### Results for crystals of space group R-3m that contain bismuth, density and volume per atom

Below you'll find density and volume per atom of 15 crystals of space group R-3m that contain bismuth, as calculated with PBEsol in CP2K. Unlike the other columns, the mean atomic mass follows from the formula alone.

<table>
<tr><th>crystal</th><th>density (g/cm³)</th><th>volume per atom (Å³)</th><th>mean atomic mass (u)</th></tr>
<tr><td>Bi</td><td>9.665</td><td>35.9</td><td>209.0</td></tr>
<tr><td>TlBi</td><td>11.152</td><td>30.8</td><td>206.7</td></tr>
<tr><td>TlBiTe2</td><td>8.060</td><td>34.4</td><td>167.1</td></tr>
<tr><td>BiSb3</td><td>7.294</td><td>32.7</td><td>143.6</td></tr>
<tr><td>TlBiSe2</td><td>8.069</td><td>29.4</td><td>142.8</td></tr>
<tr><td>CuBiTe2</td><td>8.210</td><td>26.7</td><td>131.9</td></tr>
<tr><td>GeBi2Te2Se2</td><td>7.554</td><td>28.4</td><td>129.1</td></tr>
<tr><td>TlBiS2</td><td>7.471</td><td>26.5</td><td>119.4</td></tr>
<tr><td>AgBiSe2</td><td>8.066</td><td>24.4</td><td>118.7</td></tr>
<tr><td>V3BiSb</td><td>8.857</td><td>18.1</td><td>96.7</td></tr>
<tr><td>NbBiO2</td><td>7.809</td><td>17.8</td><td>83.5</td></tr>
<tr><td>NaBiS2</td><td>5.112</td><td>24.0</td><td>74.0</td></tr>
<tr><td>KBiO2</td><td>6.608</td><td>17.6</td><td>70.0</td></tr>
<tr><td>Cd3BiO8</td><td>5.363</td><td>17.4</td><td>56.2</td></tr>
<tr><td>Mn3BiO8</td><td>5.436</td><td>12.8</td><td>41.8</td></tr>
</table>

The highest density in the table belongs to TlBi at 11.152 g/cm³, and the lowest to NaBiS2 at 5.112 g/cm³. Mostly, the crystals with a higher density also show a higher mean atomic mass.

Against the tendency, V3BiSb and BiSb3 stand the other way round in mean atomic mass: V3BiSb has the higher density (8.857 g/cm³ vs. 7.294 g/cm³), but a mean atomic mass of 96.7 u, which is lower than 143.6 u. With 32.7 Å³ per atom against 18.1 Å³, the atoms of BiSb3 are spread out more than those of V3BiSb. That explains why BiSb3 is the less dense crystal even though its atoms are heavier. If you take the 4 crystals that contain oxygen, their density averages 6.304 g/cm³, while the rest come to 8.137 g/cm³. In the series TlBiS2 7.471 g/cm³, TlBiSe2 8.069 g/cm³, TlBiTe2 8.060 g/cm³, the density neither rises nor falls steadily down the group.